In the following table, 10 point defects in crystals that contain tantalum are compared by their substitution energy and density of states near the Fermi level, each value calculated with rev-vdW-DF2 in VASP.

```
crystal    crystal structure                                                              defect  substitution energy (eV)  DOS within 0.4 eV of the Fermi level (states/eV per atom)
TaWMo2Se8              P-6m2                                          Cr-doped, cell of 36 atoms                      0.79                                                      0.238
TaSnSe2S2                 Pm                                          Sb-doped, cell of 24 atoms                      0.92                                                      0.278
TaWTe2Se2               P3m1  Br-doped, +2% biaxial strain in the (0001) plane, cell of 24 atoms                     −0.55                                                      0.278
TaMoS4                 P-6m2                                          Sb-doped, cell of 24 atoms                      2.41                                                      0.313
HfTaSe4                P-3m1                                           P-doped, cell of 24 atoms                      1.50                                                      0.367
TaMo3Se8               P-6m2                                          Br-doped, cell of 36 atoms                      0.86                                                      0.378
TaWSe4                 P-6m2                                          Mo-doped, cell of 24 atoms                     −0.41                                                      0.391
TaWSe2S2                P3m1                                          Cl-doped, cell of 24 atoms                      0.83                                                      0.411
TaPtSe4                P-3m1                                           I-doped, cell of 24 atoms                      0.65                                                      0.441
HfTaTe4                 P2/m                                          Sb-doped, cell of 24 atoms                      0.97                                                      0.485
```

Judging from these values, substitution energy and density of states near the Fermi level are not related in any evident manner. The 3 crystals that contain molybdenum have a mean density of states near the Fermi level of 0.310 states/eV per atom, the others one of 0.379 states/eV per atom. Only neutral defects are treated. For their energies, atoms are exchanged with the pure elements.